Here we look at 10 point defects in crystals that contain cadmium. For each one, the table gives the maximum shift of a host atom, defect formation energy and outward shift of the neighbours, calculated with SevenNet-l3i5 using SevenNet 0.13.0.

```
crystal	crystal structure	defect	max. shift of a host atom (Å)	defect formation energy (eV)	mean outward shift of neighbours (Å)
BaSrCd4As4	P-3m1	Ba-on-Cd antisite (site 1 of 2), cell of 30 atoms	0.26	-0.541	0.2
MgZn3CdSe5	Imm2	Cd-on-Zn antisite (site 2 of 3), cell of 30 atoms	0.17	0.215	0.2
CdSbO3	R3	Cd vacancy (site 2 of 2), cell of 29 atoms	0.41	0.934	0.1
CdHgTeSe	Pmm2	Te-on-Hg antisite, cell of 32 atoms	0.33	0.916	0.0
Li2CdGe2Sn	R3m	Cd vacancy, cell of 23 atoms	0.20	0.885	0.0
ScInCdO4	R3m	Sc-on-Cd antisite, cell of 49 atoms	0.27	-5.476	-0.2
Cd6SeS5	Cm	S vacancy (site 2 of 5), cell of 35 atoms	0.69	2.768	-0.3
Zn2Cd2TeS3	Pmm2	Cd vacancy (next to 2 S and 2 Te), cell of 31 atoms	0.51	1.588	-0.3
Cd2Hg3Te3Se2	Cm	Hg vacancy (site 3 of 3), cell of 29 atoms	0.33	0.863	-0.3
Cd4Te3Se	R3m	Te vacancy, −3% biaxial strain in the (111) plane, cell of 31 atoms	0.98	1.169	-0.5
```

There is a tendency here: a larger maximum shift of a host atom usually goes along with a higher defect formation energy. The trend is not followed by the Sc-on-Cd antisite in ScInCdO4 and the Cd-on-Zn antisite in MgZn3CdSe5. The maximum shift of a host atom of the Sc-on-Cd antisite in ScInCdO4 is larger (0.27 Å, against 0.17 Å for the Cd-on-Zn antisite in MgZn3CdSe5), while the defect formation energy of the Sc-on-Cd antisite in ScInCdO4, at -5.476 eV, is lower than the 0.215 eV of the Cd-on-Zn antisite in MgZn3CdSe5. The highest defect formation energy belongs to the S vacancy in Cd6SeS5 (2.768 eV), and the lowest to the Sc-on-Cd antisite in ScInCdO4 (-5.476 eV). A quick note on the defects: they are neutral, and the energies refer to atoms exchanged with the pure elements.